These are calculated values, not measured ones: maximum atomic spin moments for 7 crystals that contain tantalum, computed with PBE using VASP 6.6.1. These runs start from structures that had already been relaxed with LDA. The calculations do not produce the mean atomic mass. It is taken from the formula.

```
crystal     structure  mean atomic mass (u)  max. spin moment of an atom (μB)
Ba2TaFeO6      P4/mmm                  60.7                               3.2
TaNbCrC3         I4mm                  60.3                               1.9
TiTaNbVO8          Cm                  41.7                               1.8
TaCrC2           R-3m                  64.2                               1.7
CaTaCo5Ni5       Cmm2                  67.4                               1.5
TaMnGe4          C2/m                  87.7                               1.2
Ba2TaRuO6      P4/mmm                  65.3                               0.8
```

Of all entries, Ba2TaFeO6 has the largest maximum atomic spin moment (3.2 μB), while the maximum atomic spin moment of Ba2TaRuO6 is smallest (0.8 μB). The mean atomic mass and the maximum atomic spin moment tend to move in opposite directions in this table. Ba2TaFeO6 and TiTaNbVO8 go against this: the mean atomic mass of Ba2TaFeO6 is higher (60.7 u against 41.7 u), yet its maximum atomic spin moment is larger (3.2 μB against 1.8 μB). Ba2TaFeO6 and TaNbCrC3 have nearly the same mean atomic mass (60.7 u and 60.3 u), but clearly different maximum atomic spin moments: 3.2 μB and 1.9 μB.